The table below lists the electron affinity, band gap and ionisation energy of 6 films that contain lead, all calculated with LAK in VASP. Before these calculations, the structures were relaxed with a different method, PBEsol.

```
crystal          crystal structure                    film  electron affinity (eV)  band gap (eV)  ionisation energy (eV)
PbSnS2(10-10)                 R-3m                   5.9 Å                   3.829           0.64                    4.47
CdPbTeSe(11-20)               P3m1                  11.6 Å                   3.462           1.50                    4.97
Pb3SeS2(11-20)               P-3m1                   4.2 Å                   2.921           2.00                    4.92
MgPbO2(100)                 P4/nmm                   6.0 Å                   2.900           1.89                    4.79
PbTe(001)                rock salt                   6.4 Å                   2.817           1.64                    4.46
BaPbH2Cl2(100)                   –  9 Å, Pb at the surface                   2.506           2.64                    5.15
```

Of the crystals listed, BaPbH2Cl2(100) has the largest band gap (2.64 eV), while the smallest band gap belongs to PbSnS2(10-10) (0.64 eV). On the whole, the band gap runs against the electron affinity, with crystals of larger electron affinity mostly showing a smaller band gap. A counterexample is provided by Pb3SeS2(11-20), whose electron affinity of 2.921 eV is larger than the 2.817 eV of PbTe(001), while its band gap of 2.00 eV is larger than that of PbTe(001), which is 1.64 eV.